### Formation energy, density and band gap in crystals that contain gallium, calculated values

Values of formation energy, density and band gap for 8 crystals that contain gallium. They were calculated in VASP with LDA. The mean atomic mass is given for reference. It follows directly from the formula.

<table>
<tr><th>crystal</th><th>structure</th><th>formation energy (eV/atom)</th><th>density (g/cm³)</th><th>band gap (eV)</th><th>mean atomic mass (u)</th></tr>
<tr><td>GaIn3Bi4</td><td>P-43m</td><td>0.05</td><td>7.37</td><td>0.0</td><td>156.3</td></tr>
<tr><td>Al2Ga4Sb3As3</td><td>P3m1</td><td>-0.22</td><td>5.09</td><td>0.0</td><td>76.9</td></tr>
<tr><td>GaBSbAs</td><td>P3m1</td><td>0.25</td><td>6.03</td><td>0.0</td><td>69.3</td></tr>
<tr><td>Al3Ga5Sb5N3</td><td>P3m1</td><td>0.01</td><td>5.36</td><td>0.0</td><td>67.5</td></tr>
<tr><td>GaSi</td><td>rock salt</td><td>0.26</td><td>4.83</td><td>0.0</td><td>48.9</td></tr>
<tr><td>GaInO3</td><td>R32</td><td>-2.05</td><td>7.08</td><td>1.8</td><td>46.5</td></tr>
<tr><td>GaB2SbN2</td><td>P3m1</td><td>-0.01</td><td>5.82</td><td>0.0</td><td>40.2</td></tr>
<tr><td>ScGaN2</td><td>C2/m</td><td>-1.29</td><td>5.85</td><td>1.1</td><td>35.7</td></tr>
</table>

A higher formation energy mostly goes with a smaller band gap in this table. Formation energy ranges from -2.05 eV/atom for GaInO3 to 0.26 eV/atom for GaSi. Split the table by whether the crystals contain antimony. The 4 that do have a mean formation energy of 0.01 eV/atom. The others average -0.76 eV/atom.

Makeability is not shown here. Some entries are crystals that exist only on paper.